The table lists ionisation energy, band gap and electron affinity for 8 films that contain oxygen. We compute every value with RPBE+D3, running GPAW 26.7.0. Before these calculations, we relax the crystal structures with a different method, PBE.

| crystal | crystal structure | film | ionisation energy (eV) | band gap (eV) | electron affinity (eV) |
|---|---|---|---|---|---|
| ZnBeO2(110) | I-42d | 9.1 Å | 6.146 | 2.693 | 3.453 |
| MgZnO2(10-10) | R-3m | 5.3 Å | 4.741 | 1.157 | 3.584 |
| AlGa3O6(100) | – | 12 Å, Al at the surface | 6.610 | 2.453 | 4.158 |
| Ga3InO6(100) | – | 12 Å, In at the surface | 6.576 | 2.103 | 4.473 |
| SiO2(0001) | P3_221 | 5.5 Å | 8.180 | 3.564 | 4.616 |
| Zn3CdO4(11-20) | P3m1 | 8.4 Å | 5.728 | 1.028 | 4.700 |
| Ga2O3(100) | – | 12 Å, Ga at the surface | 6.866 | 2.083 | 4.782 |
| CdO(110) | zinc blende | 10.9 Å | 5.558 | 0.532 | 5.026 |

If we compare any two crystals, the one with the larger band gap most often has the higher ionisation energy as well. Not every pair follows it. ZnBeO2(110) has a band gap of 2.693 eV and Ga2O3(100) one of 2.083 eV, but the ionisation energy of ZnBeO2(110) is 6.146 eV, which is lower than the 6.866 eV of Ga2O3(100). Of all these crystals, CdO(110) shows the smallest band gap at 0.532 eV, while SiO2(0001) reaches 3.564 eV, the largest band gap here.